Crystals of three elements: elastic constant C33, transverse speed of sound and elastic constant C44

All 20 crystals of three elements in the table were run with PET-MAD-S 1.6 in UPET, and the columns give elastic constant C33, transverse speed of sound and elastic constant C44.

```
crystal            C33 (GPa)  transverse speed of sound (km/s)  C44 (GPa)
ZrHfN2 (P6_3/mmc)     411.59                               3.9     168.35
Sc5AlN6 (P31m)        276.84                               4.4     140.81
ZrTaSi2 (R-3m)        177.59                               2.7     110.67
AgBO2 (I-42d)         268.90                               3.6      94.22
TaWGe (P3m1)          392.41                               2.2      88.45
TaVSi (P3m1)          224.21                               1.9      79.47
Sc2GaN3 (P3m1)        110.98                               3.1      74.14
MoSiC2 (P-4m2)        260.30                               3.3      61.20
Al5As4P (I-4m2)       106.54                               3.5      53.83
CdGeN2 (R3m)          308.36                               2.8      44.59
SrCdF4 (R-3m)         134.25                               2.4      38.81
HfMoC (P3m1)          419.28                               2.5      33.37
Ga7Sb5As2 (R3m)       112.38                               2.5      29.89
BaHfZn2 (P4/mmm)       89.63                               1.8      27.55
Cd4HgSe5 (I-4m2)       58.18                               1.6      21.20
VRuGe (P-6m2)         367.69                               2.3      19.56
HgZnTe2 (R3m)          81.70                               1.6      16.07
Hg2AsI (R-3m)          67.93                               0.8       7.31
Zn6Bi3As (R-3m)        74.61                               1.0       6.86
Tl3S3N (R3m)           38.60                               1.0       3.54
```

Crystals with a higher elastic constant C33 mostly have a higher elastic constant C44 as well, though not in every case. Compare HfMoC with ZrTaSi2: HfMoC has the higher elastic constant C33, 419.28 GPa against 177.59 GPa, while its elastic constant C44 of 33.37 GPa is lower than the 110.67 GPa of ZrTaSi2. The highest elastic constant C33 in the table belongs to HfMoC at 419.28 GPa, and the lowest to Tl3S3N at 38.60 GPa. ZrHfN2 and HfMoC have nearly the same elastic constant C33 (411.59 GPa and 419.28 GPa), yet their elastic constant C44 differs clearly, 168.35 GPa against 33.37 GPa.